# Computed minimum direct gap and ionisation energy for a set of sheets that contain selenium

Calculated values of the minimum direct gap and ionisation energy are presented for 7 sheets that contain selenium. The calculations were carried out with GPAW at the r2SCAN level. Prior to these calculations, all structures were relaxed using PBEsol.

| crystal | minimum direct gap (eV) | ionisation energy (eV) |
|---|---|---|
| ZrHfSe4 | 0.7 | 5.81 |
| TiSeS | 1.2 | 6.49 |
| ZrSn2Se6 | 1.2 | 6.18 |
| Hf2SeS3 | 1.2 | 6.25 |
| MgIn2Se4 | 1.3 | 5.57 |
| TaReSe4 | 1.4 | 5.42 |
| MgAl2Se4 | 2.0 | 5.18 |

A larger minimum direct gap is, for the most part, accompanied by a lower ionisation energy. One exception is TiSeS relative to ZrHfSe4. The minimum direct gap is 1.2 eV for TiSeS and 0.7 eV for ZrHfSe4, but the ionisation energy of TiSeS, 6.49 eV, is higher than the 5.81 eV of ZrHfSe4. The largest minimum direct gap in the table belongs to MgAl2Se4 (2.0 eV), and the smallest to ZrHfSe4 (0.7 eV).